## Calculated density of states near the Fermi level and work function of films that contain titanium

This table gives the density of states near the Fermi level and work function of 7 films that contain titanium. All values were calculated with SCAN using GPAW 26.7.0. The structures used here are those obtained from an earlier relaxation with PBE.

\begin{tabular}{lrrrr}
\hline
crystal & crystal structure & film & DOS within 0.2 eV of the Fermi level (states/eV per atom) & work function (eV) \\
\hline
TiN(001) & rock salt & 10.6 Å & 0.42 & 2.83 \\
HfTiN2(100) & P4/nmm & 6.3 Å & 0.51 & 3.51 \\
TiTaSi2(010) & – & 8 Å, Ta at the surface & 0.62 & 3.96 \\
TiGa3(100) & I4/mmm & 9.5 Å & 0.67 & 4.50 \\
TiCu(100) & P4/nmm & 9.4 Å & 0.79 & 3.65 \\
Ti5Cu3Ag2(100) & – & 8 Å, Ag at the surface & 0.96 & 3.76 \\
Ti4Ni3W2(111) & – & 10 Å, W at the surface & 1.08 & 4.79 \\
\hline
\end{tabular}

I obtain the highest density of states near the Fermi level for Ti4Ni3W2(111), with 1.08 states/eV per atom, and the lowest for TiN(001), with 0.42 states/eV per atom. Crystals with a larger work function tend to have a higher density of states near the Fermi level as well, although the trend is not without exceptions. For TiTaSi2(010) and TiCu(100), the trend is reversed: TiTaSi2(010) has the larger work function of the two (3.96 eV and 3.65 eV), but the density of states near the Fermi level of TiTaSi2(010) (0.62 states/eV per atom) is lower than that of TiCu(100) (0.79 states/eV per atom).